# Crystals of space group P3m1 that contain phosphorus: elastic constant C12 and volume per atom

For each of 12 crystals of space group P3m1 that contain phosphorus, the table gives elastic constant C12 and volume per atom. These are PET-MAD-S 1.6 results obtained with UPET 0.3.1.

\begin{tabular}{lrr}
\hline
crystal & C12 (GPa) & volume per atom (Å³) \\
\hline
K2Cd2SbP & 21.1 & 34.8 \\
Al5InP2N4 & 99.1 & 13.9 \\
Al3B3PN5 & 127.8 & 9.4 \\
Ga4SbAs2P & 40.8 & 23.6 \\
Al2InAsP4 & 69.0 & 22.2 \\
Al3B3Sb5P & 34.5 & 22.0 \\
Na3Li3P2 & 40.3 & 19.1 \\
Ga5In3P8 & 50.1 & 22.3 \\
InBSbP & 45.9 & 21.7 \\
Al3AsP2 & 45.6 & 21.3 \\
GaAlP2 & 52.7 & 20.4 \\
Ga2In2BiSbP2 & 32.1 & 28.0 \\
\hline
\end{tabular}

The table shows a tendency toward a smaller volume per atom in crystals with a higher elastic constant C12. Compare Al2InAsP4 and Na3Li3P2: elastic constant C12 69.0 GPa against 40.3 GPa, volume per atom 22.2 Å³ against 19.1 Å³. Here the higher elastic constant C12 comes with a volume per atom that is larger.

The mean volume per atom is 26.0 Å³ among the 5 crystals that contain antimony and 18.4 Å³ among the others. Volume per atom: maximum 34.8 Å³ (K2Cd2SbP), minimum 9.4 Å³ (Al3B3PN5).